The table lists the melting point and Debye temperature of 6 crystals that contain germanium, calculated with r2SCAN in VASP. Melting points come from a machine-learned potential, with a correction to r2SCAN.

| crystal | melting point (K) | elastic Debye temperature (K) |
|---|---|---|
| MgGeAs2 (I-42d) | 992 | 303.9 |
| BeGeAs2 (I-42d) | 1360 | 420.3 |
| CsGeBr3 (cubic perovskite) | 559 | 189.8 |
| CdGeAs2 (I-42d) | 957 | 267.9 |
| CdGeP2 (I-42d) | 1068 | 344.4 |
| Mg2Ge (antifluorite) | 1457 | 471.7 |

At 1457 K, Mg2Ge showed the highest melting point of the table. CsGeBr3 showed the lowest melting point, at 559 K. Without exception, the crystals stood in the same order by Debye temperature as by melting point.